# Crystals that contain lead and their calculated density and mean nearest-neighbour distance

Calculations with PET-OMat-S in UPET yielded the density and mean nearest-neighbour distance of 10 crystals that contain lead, which are listed below. The mean atomic mass was obtained from the formula and not from the calculations.

| crystal | structure | density (g/cm³) | mean atomic mass (u) | mean nearest-neighbour distance (Å) |
|---|---|---|---|---|
| CaSn2PbSe6 | P4/mmm | 5.355 | 96 | 2.858 |
| TiPbS3 | cubic perovskite | 5.364 | 70 | 2.584 |
| SiGe3Pb4 | Pm | 6.906 | 134 | 2.627 |
| Pb5TeS4 | P-1 | 7.487 | 129 | 2.995 |
| SiGePb2C4 | P-42m | 7.974 | 70 | 2.035 |
| GaPb | NiAs type | 8.380 | 138 | 2.844 |
| PbSb | P4/mmm | 8.506 | 164 | 3.154 |
| FePb | P2_13 | 11.199 | 132 | 2.763 |
| PrAuPb | P6_3/mmc | 11.233 | 182 | 3.035 |
| PdPb2 | I4/mcm | 11.768 | 174 | 3.010 |

In general, a higher mean atomic mass is accompanied by a larger mean nearest-neighbour distance. Not all crystals follow this pattern. The mean atomic mass is higher for SiGe3Pb4 (134 u) than for CaSn2PbSe6 (96 u), whereas the mean nearest-neighbour distance of SiGe3Pb4 (2.627 Å) is smaller than that of CaSn2PbSe6 (2.858 Å). Of all entries, PbSb shows the largest mean nearest-neighbour distance, 3.154 Å, and SiGePb2C4 the smallest, 2.035 Å.